We calculated the band gaps of 14 crystals of space group C2/m with PBE+D3, using VASP. The table collects the results. The geometries come from an earlier relaxation with PBE+D3(BJ), not from the method used for the values. The mean atomic mass is not a calculated result. It follows from the formula.

```
crystal	band gap (eV)	mean atomic mass (u)
Bi4Te3S3	0.00	131.5
Mg2ZnCl6	4.59	36.3
Bi4AsTe4Br	0.00	150.1
Bi4AsSe4Br	0.00	130.7
HgBiO2	1.12	110.4
CaMg3Cl8	5.27	33.0
InSe	0.58	96.9
CaMgCl4	5.06	34.4
BiSbTe3	0.00	142.7
GaTe	0.76	98.7
Ca3MgCl8	4.90	35.7
AlCl3	5.09	33.3
BiSbS3	0.51	85.4
CaMg2I6	3.45	94.5
```

If we group by whether the crystals contain chlorine, the 5 that do average 4.98 eV in band gap, and the others 0.71 eV. Crystals with a larger band gap mostly have a lower mean atomic mass. Compare HgBiO2 and BiSbS3. The band gap of HgBiO2 is larger, 1.12 eV against 0.51 eV, but its mean atomic mass is higher: 110.4 u against 85.4 u.